# Crystals of space group Pm-3m that contain nitrogen: lattice parameter a and density from calculation

This table gathers lattice parameter a and density for 16 crystals of space group Pm-3m that contain nitrogen. All of them came from r2SCAN calculations run in GPAW 26.7.0.

| crystal | a (Å) | density (g/cm³) |
|---|---|---|
| Ta4CN3 | 4.415 | 15.00 |
| Hf4CN3 | 4.559 | 13.46 |
| Hf3TiN4 | 4.474 | 11.86 |
| Nb4CN3 | 4.424 | 8.16 |
| Ga3AlN4 | 4.192 | 6.59 |
| Y3InN4 | 4.844 | 6.39 |
| Ti3VN4 | 4.227 | 5.51 |
| LuSc3N | 4.620 | 5.45 |
| Al3InN4 | 4.255 | 5.43 |
| GaAl3N4 | 4.103 | 4.97 |
| Sc3InN | 4.456 | 4.95 |
| YAl3N4 | 4.361 | 4.52 |
| Al4As3N | 5.042 | 4.49 |
| Ti3AlN | 4.117 | 4.39 |
| Al4AsN3 | 4.444 | 4.25 |
| ScAl3N4 | 4.194 | 4.10 |

Among these crystals, Al4As3N had the largest lattice parameter a, at 5.042 Å, and GaAl3N4 the smallest, at 4.103 Å. Knowing the density of a crystal here said little about its lattice parameter a.